**Overview of electronic permittivity, elastic constant C11 and lattice parameter c in crystals of space group P-31m that contain oxygen**

Here you will find 7 crystals of space group P-31m that contain oxygen together with their electronic permittivity, elastic constant C11 and lattice parameter c. Every value comes from a PBEsol calculation run in VASP.

| crystal | electronic relative permittivity | C11 (GPa) | c (Å) |
|---|---|---|---|
| SrBi2O6 | 4.47 | 170 | 5.345 |
| Nb2PbO6 | 5.76 | 232 | 5.266 |
| La2MoO6 | 6.47 | 241 | 4.524 |
| Ta2PbO6 | 5.20 | 242 | 5.282 |
| GeSb2O6 | 5.31 | 250 | 4.864 |
| In2MoO6 | 7.04 | 321 | 4.429 |
| Al2MoO6 | 6.41 | 448 | 4.260 |

- As a rule of thumb for this set, the larger the lattice parameter c, the lower the electronic permittivity, with some exceptions.
- The trend does not hold for Nb2PbO6 and GeSb2O6. Nb2PbO6 has a larger lattice parameter c than GeSb2O6 (5.266 Å and 4.864 Å). Its electronic permittivity of 5.76 is still higher than the 5.31 of GeSb2O6.
- At the upper end of the electronic permittivity range is In2MoO6, with 7.04. At the lower end is SrBi2O6, with 4.47.